## Results for crystals of space group P3m1: minimum optical phonon frequency, maximum zone-centre phonon frequency without LO shift, mean nearest-neighbour distance and formation energy

For 6 crystals of space group P3m1 we compute the minimum optical phonon frequency, maximum zone-centre phonon frequency without LO shift, mean nearest-neighbour distance and formation energy with r2SCAN in VASP. The table gives the values.

| crystal | min. optical phonon at Γ (cm⁻¹) | max. phonon at Γ, no LO shift (cm⁻¹) | mean nearest-neighbour distance (Å) | formation energy (eV/atom) |
|---|---|---|---|---|
| TaGe2B | 116.0 | 561 | 2.2696 | 0.276 |
| SiGe2 | 71.5 | 408 | 2.4040 | 0.015 |
| GaAlAs2 | 71.4 | 360 | 2.4535 | -0.533 |
| Mg2TeSe | 51.1 | 296 | 2.6305 | -1.240 |
| Al3Sb2As | 50.5 | 361 | 2.5665 | -0.341 |
| Cd3TeSe2 | 27.6 | 190 | 2.6873 | -0.671 |

The largest value of the formation energy belongs to TaGe2B (0.276 eV/atom) and the smallest to Mg2TeSe (-1.240 eV/atom). The maximum zone-centre phonon frequency without LO shift and the formation energy tend to move together: where the maximum zone-centre phonon frequency without LO shift is higher, the formation energy is usually higher too. A comparison of Mg2TeSe and Cd3TeSe2 runs against this tendency. Mg2TeSe has the higher maximum zone-centre phonon frequency without LO shift of the two (296 cm⁻¹ against 190 cm⁻¹), while its formation energy (-1.240 eV/atom) is lower than that of Cd3TeSe2 (-0.671 eV/atom).